## Table of mean nearest-neighbour distance and surface energy for films that contain gallium

For 9 films that contain gallium, we calculated the mean nearest-neighbour distance and surface energy with SevenNet-0 in SevenNet, and the results are collected below.

```
crystal            crystal structure   film  mean nearest-neighbour distance (Å)  surface energy (J/m²)
Sc3Ga2N5(100)                   C2/m  7.0 Å                                2.062                   1.30
Al2GaIn2P5(11-20)                R3m  6.0 Å                                2.389                   0.63
AlGaIn3P5(010)                  Imm2  6.0 Å                                2.446                   0.61
Al3Ga2As5(100)                  Imm2  8.1 Å                                2.448                   0.57
Al3Ga2P4N(010)                    Cm  3.7 Å                                2.126                   0.54
AlGa2SbAs2(11-20)               P3m1  8.3 Å                                2.486                   0.45
AlGaSbP(11-20)                   R3m  4.1 Å                                2.417                   0.37
Ga4InSb4P(010)                    Cm  8.6 Å                                2.568                   0.35
GaSb(11-20)                 wurtzite  4.4 Å                                2.638                   0.28
```

The surface energy and the mean nearest-neighbour distance run roughly against each other in this table, in that a higher surface energy usually comes with a smaller mean nearest-neighbour distance. This does not hold for AlGaIn3P5(010) and Al3Ga2P4N(010). The surface energy of AlGaIn3P5(010) is higher (0.61 J/m² against 0.54 J/m²), but its mean nearest-neighbour distance of 2.446 Å is larger than the 2.126 Å of Al3Ga2P4N(010). Of the crystals in the table, 4 contain antimony. Their mean surface energy is 0.36 J/m², while that of the others is 0.73 J/m². Of all the entries, Sc3Ga2N5(100) comes out with the highest surface energy (1.30 J/m²) and GaSb(11-20) with the lowest surface energy (0.28 J/m²).